This report covers 7 crystals that contain nitrogen. Their formation energy and volume per atom were obtained from PBEsol calculations carried out in VASP and are given in the following table. The column for mean atomic mass requires no calculation, since it is determined by the formula.

| crystal | structure | formation energy (eV/atom) | volume per atom (Å³) | mean atomic mass (u) |
|---|---|---|---|---|
| Y3AlGaN5 | Cm | −1.284 | 12.4 | 43.3 |
| YSc2In2N5 | R3m | −1.118 | 12.3 | 47.8 |
| Li12MoTeN8 | P-4m2 | −0.624 | 9.9 | 19.0 |
| AlB5P2N4 | Cm | −0.557 | 11.2 | 16.6 |
| Mg4MoN4 | P-43m | −0.264 | 12.5 | 27.7 |
| Ga6As4PN | Pm | −0.264 | 20.0 | 63.6 |
| MgIn2SnN4 | Pm | −0.222 | 14.8 | 53.6 |

On the whole, volume per atom and mean atomic mass move in the same direction across the table, although individual crystals depart from this. Mg4MoN4 and YSc2In2N5 form an exception: the larger volume per atom belongs to Mg4MoN4 (12.5 Å³, compared with 12.3 Å³), whereas its mean atomic mass (27.7 u) is lower than that of YSc2In2N5 (47.8 u).

An almost identical volume per atom, 12.3 Å³ for YSc2In2N5 and 12.5 Å³ for Mg4MoN4, does not lead to a similar mean atomic mass. The values are 47.8 u and 27.7 u. At the upper end of the range, Ga6As4PN reaches a volume per atom of 20.0 Å³. At the lower end stands Li12MoTeN8, with 9.9 Å³.